Data for crystals that contain niobium: calculated densities of states near the Fermi level

This table collects calculated densities of states near the Fermi level for 21 crystals that contain niobium. The method throughout is rev-vdW-DF2, and the program is VASP 6.6.1. The crystal structures were relaxed beforehand with PBEsol, a different method from the one used for the values here. The mean atomic mass is not a result of the calculations. It follows directly from the chemical formula.

```
crystal                DOS within 0.2 eV of the Fermi level (states/eV per atom)  mean atomic mass (u)
Sr2TiNbO6 (P4/mmm)                                                          0.19                    41
TiNbSi4 (F222)                                                              0.26                    42
Nb2N3 (P-3m1)                                                               0.37                    46
K2NbBiO6 (Pmm2)                                                             0.26                    48
TiNbSi2 (Immm)                                                              0.49                    49
NbSiGeC (P3m1)                                                              0.34                    51
NbN (WC type)                                                               0.12                    53
NbAl6W (C2/m)                                                               0.43                    55
NbNiSi (half-Heusler)                                                       0.93                    60
TiNbSiGe (Pmmm)                                                             0.55                    60
TiNb (Cmmm)                                                                 1.66                    70
Nb4AlGa3 (Pmmm)                                                             0.53                    76
Hf2TiNbSi4 (Pm)                                                             0.42                    76
NbCoCuAg (Pmmm)                                                             0.87                    81
Nb7V (I4/mmm)                                                               1.55                    88
NbCoAgRh (Pmmm)                                                             0.27                    91
ZrNb3 (Cmmm)                                                                1.60                    92
Nb7Mo (I4/mmm)                                                              1.28                    93
TaNb7 (I4/mmm)                                                              1.49                   104
Nb2VRe (P2/m)                                                               0.74                   106
Ti2TaNbW4 (P2/m)                                                            1.16                   138
```

Broadly, the mean atomic mass follows the density of states near the Fermi level: a higher density of states near the Fermi level mostly goes with a higher mean atomic mass. One exception is TiNb. Its density of states near the Fermi level is higher than that of Nb2VRe (1.66 states/eV per atom against 0.74 states/eV per atom), yet its mean atomic mass is lower (70 u against 106 u). The highest density of states near the Fermi level in the table belongs to TiNb (1.66 states/eV per atom). The lowest density of states near the Fermi level belongs to NbN (0.12 states/eV per atom).